## A table of point defects in crystals that contain molybdenum with distance to the site's neighbours, change in volume per atom and substitution energy

So we have 10 point defects in crystals that contain molybdenum. For each, the table shows the distance to the site's neighbours, change in volume per atom and substitution energy, calculated with PET-OMat-S+D3(BJ). The code was UPET.

```json
[
  {"crystal": "Mo4Se3S5", "crystal structure": "P3m1", "defect": "Bi-doped, cell of 36 atoms", "mean distance to neighbours (Å)": 2.769, "change in volume (%)": 2.883, "substitution energy (eV)": 5.216},
  {"crystal": "WMo3TeS7", "crystal structure": "P3m1", "defect": "Sb-doped, cell of 36 atoms", "mean distance to neighbours (Å)": 2.823, "change in volume (%)": 1.822, "substitution energy (eV)": 4.010},
  {"crystal": "MoSe2", "crystal structure": "P6_3/mmc", "defect": "Al-doped, +3% biaxial strain in the (0001) plane, cell of 24 atoms", "mean distance to neighbours (Å)": 2.560, "change in volume (%)": -0.442, "substitution energy (eV)": 2.056},
  {"crystal": "Rb2AgMoCl6", "crystal structure": "Fm-3m", "defect": "Se-doped, cell of 30 atoms", "mean distance to neighbours (Å)": 2.485, "change in volume (%)": 0.403, "substitution energy (eV)": 2.051},
  {"crystal": "MoS2", "crystal structure": "P6_3/mmc", "defect": "Bi-doped, cell of 24 atoms", "mean distance to neighbours (Å)": 2.844, "change in volume (%)": 2.831, "substitution energy (eV)": 2.047},
  {"crystal": "Mo2Se3S", "crystal structure": "P3m1", "defect": "Fe-doped, cell of 24 atoms", "mean distance to neighbours (Å)": 2.441, "change in volume (%)": -1.184, "substitution energy (eV)": 1.885},
  {"crystal": "WMoSe2S2", "crystal structure": "P3m1", "defect": "P-doped, −1.5% biaxial strain in the (0001) plane, cell of 24 atoms", "mean distance to neighbours (Å)": 2.430, "change in volume (%)": -0.357, "substitution energy (eV)": 1.498},
  {"crystal": "WMoSeS3", "crystal structure": "P3m1", "defect": "Re-doped, cell of 24 atoms", "mean distance to neighbours (Å)": 2.395, "change in volume (%)": 0.088, "substitution energy (eV)": 1.297},
  {"crystal": "WMo2Se3S3", "crystal structure": "Cm", "defect": "Br-doped, cell of 27 atoms", "mean distance to neighbours (Å)": 2.590, "change in volume (%)": 0.319, "substitution energy (eV)": 0.508},
  {"crystal": "Mo2SeS3", "crystal structure": "P-3m1", "defect": "Cl-doped, cell of 36 atoms", "mean distance to neighbours (Å)": 2.474, "change in volume (%)": 0.160, "substitution energy (eV)": 0.453}
]
```

The change in volume per atom runs from −1.184 % for Fe-doped Mo2Se3S up to 2.883 % for Bi-doped Mo4Se3S5. Put the distance to the site's neighbours next to the change in volume per atom. Mostly, when one goes up, so does the other. But look at Al-doped MoSe2 and Re-doped WMoSeS3. Al-doped MoSe2 has the larger distance to the site's neighbours, 2.560 Å against 2.395 Å. Yet its change in volume per atom is smaller: −0.442 % against 0.088 %. Split the table. The 7 crystals that contain selenium have a mean change in volume per atom of 0.210 %. The others have 1.685 %. All defects here carry no charge. The energies assume atoms are exchanged with the pure elements.